**Silicon vacancies and their density of states near the Fermi level and defect formation energy**

We calculated density of states near the Fermi level and defect formation energy for 9 silicon vacancies with r2SCAN, using GPAW 26.7.0, and put the results in the table below.

| crystal | crystal structure | defect | DOS within 0.4 eV of the Fermi level (states/eV per atom) | defect formation energy (eV) |
|---|---|---|---|---|
| HfTi2TaSi8 | Pm | Si vacancy (site 2 of 8), cell of 23 atoms | 0.27 | 0.125 |
| ZrTi3Si8 | Amm2 | Si vacancy (next to 6 Si, 4 Ti and 2 Zr), cell of 35 atoms | 0.29 | 0.881 |
| CaSi2 | R-3m | Si vacancy (site 2 of 2), cell of 23 atoms | 0.23 | 1.872 |
| Ti4Si3Ge | Fmmm | Si vacancy (next to 2 Ge, 2 Si and 8 Ti), cell of 31 atoms | 0.64 | 1.881 |
| HfPtSi2 | Pmc2_1 | Si vacancy (next to 4 Hf, 2 Pt and 4 Si), cell of 31 atoms | 0.44 | 1.979 |
| Si5Ge3SnC3 | Cm | Si vacancy (site 1 of 5), cell of 23 atoms | 0.15 | 2.237 |
| Si2Ge3Sn | P3m1 | Si vacancy (site 2 of 2), cell of 23 atoms | 0.19 | 2.505 |
| Ti5Si3 | P6_3/mcm | Si vacancy, cell of 31 atoms | 0.76 | 4.092 |
| NbSi3C4 | P3m1 | Si vacancy (site 3 of 3), cell of 31 atoms | 0.26 | 6.022 |

There's no obvious trend connecting defect formation energy with density of states near the Fermi level in these data. The Si vacancy in CaSi2 and the Si vacancy in Ti4Si3Ge have nearly the same defect formation energy, 1.872 eV and 1.881 eV, but their density of states near the Fermi level differs clearly: 0.23 states/eV per atom against 0.64 states/eV per atom.

The defect energies are for neutral defects, with atoms exchanged with the pure elements.